### Comparing mean nearest-neighbour distance and maximum zone-centre phonon frequency without LO shift among crystals that contain nickel

Below, 13 crystals that contain nickel are compared by their mean nearest-neighbour distance and maximum zone-centre phonon frequency without LO shift, each calculated with MACE-MPA-0 as implemented in MACE.

| crystal | mean nearest-neighbour distance (Å) | max. phonon at Γ, no LO shift (cm⁻¹) |
|---|---|---|
| Ni2Rh (CdI2 type) | 2.5231 | 261.12 |
| NiMo2 (P-3m1) | 2.6519 | 152.31 |
| Ni3SO6 (R3) | 1.8047 | 716.73 |
| Mg3Ni3P4 (P-43m) | 2.3628 | 334.36 |
| Ni2PtRuGe4 (Pm) | 2.4355 | 260.71 |
| MgNiF4 (Cmmm) | 2.0143 | 501.20 |
| Al7Co2Ni5 (P2/m) | 2.4788 | 349.83 |
| NiIrGe2 (Pmn2_1) | 2.4311 | 261.34 |
| CdNiO2 (R-3m) | 2.2063 | 501.25 |
| Ni2RuSi6 (P-3m1) | 2.3715 | 327.34 |
| Zr2NiPt (P2_1/m) | 2.7179 | 181.05 |
| Ti2NiMo3 (Cm) | 2.6444 | 233.95 |
| NiAu2Sn (F-43m) | 2.8242 | 129.00 |

Looking down the table, the crystals with a larger mean nearest-neighbour distance mostly show a lower maximum zone-centre phonon frequency without LO shift. Still, there are departures from the trend, such as Al7Co2Ni5 and NiIrGe2. Here Al7Co2Ni5 has the larger mean nearest-neighbour distance, at 2.4788 Å against 2.4311 Å, while its maximum zone-centre phonon frequency without LO shift is higher, at 349.83 cm⁻¹ against 261.34 cm⁻¹.